Calculations with PBEsol in VASP give the maximum atomic spin moments for the 11 crystals that contain tantalum in the table below. The mean atomic mass is not a result of the calculations. It follows directly from the formula of each crystal.

| crystal | mean atomic mass (u) | max. spin moment of an atom (μB) |
|---|---|---|
| KLaTaFeO6 (P4mm) | 51.1 | 2.94 |
| HfTa2VO8 (C222) | 59.9 | 2.17 |
| Ta3NbCr2C6 (Pmm2) | 67.7 | 2.04 |
| TaNb2VO8 (C222) | 45.5 | 1.90 |
| TaV3O8 (Amm2) | 38.5 | 1.62 |
| Ta2NiO6 (P-1) | 57.4 | 1.54 |
| TaNbFe6 (P4/mmm) | 76.1 | 1.03 |
| Ta2AlRuPb4O12 (I4/mmm) | 75.5 | 0.73 |
| TaCo2Sn (Heusler) | 104.4 | 0.70 |
| TaNb2Co8Mo (P3m1) | 77.8 | 0.60 |
| TiTa3Co8 (P3m1) | 88.5 | 0.39 |

Of all the crystals in the table, KLaTaFeO6 has the largest maximum atomic spin moment, 2.94 μB, and TiTa3Co8 the smallest, 0.39 μB. In most of the table, the maximum atomic spin moment falls as the mean atomic mass rises, so that a higher mean atomic mass tends to come with a smaller maximum atomic spin moment. HfTa2VO8 and TaV3O8 go against the tendency. Although the mean atomic mass of HfTa2VO8 is higher (59.9 u versus 38.5 u), its maximum atomic spin moment is larger than that of TaV3O8 (2.17 μB versus 1.62 μB). The mean maximum atomic spin moment is 0.56 μB for the 3 crystals that contain cobalt and 1.75 μB for all the others.